Calculated volume per atom and formation energy of crystals of space group Imm2 that contain germanium

MACE was used with MACE-MPA-0 to calculate the volume per atom and formation energy of the 10 crystals of space group Imm2 that contain germanium tabulated below. Please note that the mean atomic mass is fixed by the formula alone and is not one of the calculated quantities.

| crystal | volume per atom (Å³) | formation energy (eV/atom) | mean atomic mass (u) |
|---|---|---|---|
| HfSi2GeO8 | 9.566 | −2.65 | 36.27 |
| TiSi2GeO8 | 9.092 | −2.59 | 25.39 |
| ZrSi2GeO8 | 9.759 | −2.57 | 29.00 |
| HfNbGeO6 | 10.568 | −2.49 | 48.89 |
| SiGeSn2O8 | 10.730 | −1.97 | 38.84 |
| GeSnO4 | 11.149 | −1.76 | 42.56 |
| Ti3VSi4Ge4 | 14.788 | −0.29 | 49.78 |
| Cu2GeTe3 | 27.755 | −0.12 | 97.09 |
| Si9Ge5 | 21.366 | 0.01 | 43.99 |
| Si5Ge4C | 19.213 | 0.18 | 44.30 |

Crystals with a higher formation energy generally also have a larger volume per atom, although the pattern is not without exceptions. One counter-example is Si5Ge4C, whose formation energy of 0.18 eV/atom is higher than the −0.12 eV/atom of Cu2GeTe3. Even so, its volume per atom is smaller, at 19.213 Å³ compared with 27.755 Å³. Splitting the table, the 6 crystals that contain oxygen average −2.34 eV/atom in formation energy, and the remainder −0.05 eV/atom. Not every crystal in this data set has necessarily been made. The calculations do not settle that question, and some entries are purely theoretical.